A survey of density of states near the Fermi level and Fermi velocity in crystals that contain aluminium

Calculations with PBE+SOC in FLEUR supplied the density of states near the Fermi level and Fermi velocity for the 11 crystals that contain aluminium listed here. Relaxation of the crystal structures preceded these calculations and was carried out with PBEsol. The mean atomic mass in the table is not a result of the calculations. It follows directly from the chemical formula.

```json
[
  {"crystal": "TiAlNi2", "structure": "Heusler", "DOS within 0.2 eV of the Fermi level (states/eV per atom)": 0.854, "mean Fermi velocity (×10⁵ m/s)": 3.0, "mean atomic mass (u)": 48.1},
  {"crystal": "TiAl2W", "structure": "Pmmm", "DOS within 0.2 eV of the Fermi level (states/eV per atom)": 0.527, "mean Fermi velocity (×10⁵ m/s)": 3.9, "mean atomic mass (u)": 71.4},
  {"crystal": "Al2NiCu", "structure": "P4/mmm", "DOS within 0.2 eV of the Fermi level (states/eV per atom)": 0.232, "mean Fermi velocity (×10⁵ m/s)": 8.8, "mean atomic mass (u)": 44.1},
  {"crystal": "Al2NiRu", "structure": "P4/mmm", "DOS within 0.2 eV of the Fermi level (states/eV per atom)": 0.350, "mean Fermi velocity (×10⁵ m/s)": 5.3, "mean atomic mass (u)": 53.4},
  {"crystal": "TiAlRu2", "structure": "P4/mmm", "DOS within 0.2 eV of the Fermi level (states/eV per atom)": 0.616, "mean Fermi velocity (×10⁵ m/s)": 3.8, "mean atomic mass (u)": 69.2},
  {"crystal": "AlCu", "structure": "NiAs type", "DOS within 0.2 eV of the Fermi level (states/eV per atom)": 0.261, "mean Fermi velocity (×10⁵ m/s)": 7.7, "mean atomic mass (u)": 45.3},
  {"crystal": "TiAl", "structure": "P-3m1", "DOS within 0.2 eV of the Fermi level (states/eV per atom)": 0.752, "mean Fermi velocity (×10⁵ m/s)": 3.7, "mean atomic mass (u)": 37.4},
  {"crystal": "AlRu", "structure": "WC type", "DOS within 0.2 eV of the Fermi level (states/eV per atom)": 0.550, "mean Fermi velocity (×10⁵ m/s)": 6.0, "mean atomic mass (u)": 64.0},
  {"crystal": "AlRh2", "structure": "I4/mmm", "DOS within 0.2 eV of the Fermi level (states/eV per atom)": 1.155, "mean Fermi velocity (×10⁵ m/s)": 2.9, "mean atomic mass (u)": 77.6},
  {"crystal": "AlCd2", "structure": "I4/mmm", "DOS within 0.2 eV of the Fermi level (states/eV per atom)": 0.307, "mean Fermi velocity (×10⁵ m/s)": 12.3, "mean atomic mass (u)": 83.9},
  {"crystal": "Li2TiAl", "structure": "Heusler", "DOS within 0.2 eV of the Fermi level (states/eV per atom)": 0.573, "mean Fermi velocity (×10⁵ m/s)": 3.4, "mean atomic mass (u)": 22.2}
]
```

Broadly speaking, Fermi velocity and density of states near the Fermi level move in opposite directions in this table. The trend fails for TiAlRu2 against Li2TiAl: TiAlRu2 leads in Fermi velocity (3.8 ×10⁵ m/s against 3.4 ×10⁵ m/s), but its density of states near the Fermi level is higher (0.616 states/eV per atom against 0.573 states/eV per atom). The density of states near the Fermi level ranges from 0.232 states/eV per atom for Al2NiCu to 1.155 states/eV per atom for AlRh2.